This entry collects 13 crystals that contain silicon. For each one, the shear modulus, density, transverse speed of sound and mean nearest-neighbour distance were calculated with PET-OMat-S, and the runs were done in UPET.

```
crystal      structure  shear modulus (GPa)  density (g/cm³)  transverse speed of sound (km/s)  mean nearest-neighbour distance (Å)
Si7Sn            P-43m                50.80            2.969                               4.1                               2.4110
WSiGe             Pmmn               136.53           10.827                               3.6                               2.6374
VCo8Si2Ge           Pm                96.03            8.186                               3.4                               2.3420
Si3Sn              R3m                40.79            3.521                               3.4                               2.4273
Hf2TiSiO8        I-4m2                76.69            6.658                               3.4                               1.7927
TiTaSi          P3_212                84.42            8.866                               3.1                               2.7367
CoNi4Si10         C2/m                45.07            4.840                               3.1                               2.3273
CoNi3RuSi10       Imm2                45.27            5.041                               3.0                               2.3432
Pd2SiGe         Pmc2_1                45.18            8.202                               2.4                               2.4824
Ti2Co3PtSi2         Pm                39.82            8.288                               2.2                               2.3890
Y2Pt2SiTe          R3m                31.75            8.648                               1.9                               2.7200
CoPt3Si8          R-3m                23.39            7.788                               1.7                               2.4176
Pd3Ru2Si10      I4/mmm                11.64            5.617                               1.4                               2.4608
```

The highest shear modulus in the table belongs to WSiGe, at 136.53 GPa. At the other end, Pd3Ru2Si10 has the lowest shear modulus, at 11.64 GPa. The transverse speed of sound mostly follows the shear modulus. Crystals whose shear modulus is higher generally show a higher transverse speed of sound. Compare VCo8Si2Ge with Si7Sn. The shear modulus is 96.03 GPa for VCo8Si2Ge and 50.80 GPa for Si7Sn, so VCo8Si2Ge has the higher shear modulus. Even so, its transverse speed of sound is lower: 3.4 km/s against 4.1 km/s. For the 3 entries that contain germanium, the shear modulus averages 92.58 GPa. For all other entries the average is 44.96 GPa.

Whether a crystal in this list can be made is a separate question that such calculations do not answer, and some exist only on paper.